The table below lists the shear modulus, Poisson's ratio and volume per atom of 10 crystals that contain oxygen, all calculated with MACE-MPA-0 in MACE 0.3.16.

| crystal | structure | shear modulus (GPa) | Poisson's ratio | volume per atom (Å³) |
|---|---|---|---|---|
| Sr2CaPbO | P4/mmm | 35 | 0.2022 | 26.5 |
| TiGe3As4O2 | P1 | 15 | 0.2320 | 23.5 |
| NaTe2O6 | Fd-3m | 50 | 0.2493 | 16.0 |
| Ba4Hf3NbO12 | Im-3m | 91 | 0.2593 | 14.8 |
| Li3SbO4 | Pmn2_1 | 31 | 0.2799 | 12.1 |
| Ca2GeO4 | P2_1/c | 34 | 0.2905 | 14.9 |
| Ta2ZnO6 | P4_2/mnm | 83 | 0.3007 | 11.9 |
| HfGeO4 | Pc | 84 | 0.3024 | 10.7 |
| MgZnSnO4 | Imma | 59 | 0.3277 | 11.8 |
| LaScIn2O6 | P-6m2 | 17 | 0.4342 | 15.1 |

There is an inverse tendency here: a larger volume per atom usually comes with a lower Poisson's ratio. One exception is LaScIn2O6 compared with Li3SbO4. Although the volume per atom of LaScIn2O6 is larger, at 15.1 Å³ against 12.1 Å³, its Poisson's ratio of 0.4342 is higher than the 0.2799 of Li3SbO4. The Poisson's ratio spans from 0.2022 for Sr2CaPbO up to 0.4342 for LaScIn2O6. A close match in volume per atom does not guarantee one in Poisson's ratio. Ca2GeO4 and LaScIn2O6, at 14.9 Å³ and 15.1 Å³, have Poisson's ratios of 0.2905 and 0.4342.